# Calculated density and volume per atom of crystals that contain silver

I've put the density and volume per atom of 17 crystals that contain silver into the table below. The figures come from PBEsol calculations run in the unnamed plane-wave code. Just to be clear, the mean atomic masses are not computed results but are simply derived from the formulae.

```
crystal,mean atomic mass (u),density (g/cm³),volume per atom (Å³)
Hf3Ag (Cu3Au type),161,13.391,19.9
AgPt (P4/mmm),151,15.995,15.7
Ag4Bi4Se7S (R3m),116,8.195,23.5
AgSb (WC type),115,8.632,22.1
In3Ag (P-6m2),113,8.270,22.7
ScHfAg2 (P4/mmm),110,9.536,19.1
CuAg3Pd2Sn2 (Pm),105,10.523,16.5
Cu3Ag3Sn2 (Pmm2),94,9.669,16.1
InCu2Ag (P-6m2),87,8.387,17.3
Cu2AgRh (P3m1),84,10.489,13.4
Cu2AgRh (P4/mmm),84,10.649,13.2
Zn2GaAgSe4 (I-42m),78,5.563,23.3
GaCd2AgSeS3 (Cm),72,5.082,23.6
Ag5PS4 (Cmc2_1),70,5.973,19.4
Li2AgSb (F-43m),61,5.766,17.5
Sc2AgAuO4 (P-6m2),57,7.037,13.5
Na7Ag2P3 (C2/m),39,1.796,36.2
```

On the whole, crystals with a larger volume per atom have a lower density, though not without exceptions. There are exceptions, such as Hf3Ag compared with Sc2AgAuO4. The volume per atom is larger for Hf3Ag, at 19.9 Å³ rather than 13.5 Å³, and yet the density is higher, at 13.391 g/cm³ rather than 7.037 g/cm³. Hf3Ag is the denser of the two even though it has the larger volume per atom. The reason is that its atoms are heavier on average, 161 u against 57 u for Sc2AgAuO4. Split the table into the 5 crystals that contain copper and the rest, and the mean volume per atom is 15.3 Å³ in the first group and 21.4 Å³ in the second. Na7Ag2P3 has the largest volume per atom in the table, at 36.2 Å³, and Cu2AgRh (P4/mmm) the smallest, at 13.2 Å³.